The table below collects the Debye temperature, minimum direct gap and elastic constant C44 of 15 crystals that contain indium, all of them calculated with r2SCAN in VASP 6.6.1.

\begin{tabular}{lrrrr}
\hline
crystal & structure & elastic Debye temperature (K) & minimum direct gap (eV) & C44 (GPa) \\
\hline
AlInB2N4 & P-4m2 & 849.29 & 2.222 & 148 \\
Sc5InN6 & P4/mmm & 795.31 & 0.549 & 162 \\
Sc4InN5 & I4/m & 768.49 & 1.840 & 163 \\
ScIn3N4 & Pm-3m & 560.06 & 1.189 & 137 \\
Y3InN4 & R-3m & 550.02 & 1.860 & 92 \\
AlIn3N4 & P3m1 & 443.72 & 0.600 & 55 \\
Mg2InCuS4 & I-42m & 313.71 & 1.556 & 34 \\
Ga2InAs3 & I-4m2 & 302.12 & 0.467 & 46 \\
AlIn2As3 & I-4m2 & 286.73 & 0.785 & 43 \\
InF3 & R-3c & 286.65 & 5.108 & 42 \\
InCdPS & R3m & 265.74 & 1.146 & 22 \\
InCuTe2 & I-42d & 204.21 & 0.435 & 30 \\
In2CdSe4 & I-4 & 183.96 & 1.447 & 23 \\
AgInTe2 & I-42d & 161.93 & 0.531 & 20 \\
In2CdTe4 & I-4 & 158.88 & 1.331 & 20 \\
\hline
\end{tabular}

A tendency can be seen between the two properties, in that a higher elastic constant C44 usually comes with a higher Debye temperature. Compare Sc4InN5 and AlInB2N4. Although the elastic constant C44 of Sc4InN5 is higher (163 GPa against 148 GPa), its Debye temperature (768.49 K) is lower than the 849.29 K of AlInB2N4. AlIn2As3 and Mg2InCuS4 form another such case. The elastic constant C44 of AlIn2As3 (43 GPa) is higher than that of Mg2InCuS4 (34 GPa), and still the Debye temperature of AlIn2As3 is lower, at 286.73 K compared with 313.71 K. Grouping the crystals shows a mean elastic constant C44 of 154 GPa for the 3 that contain scandium, set against 48 GPa for all the others.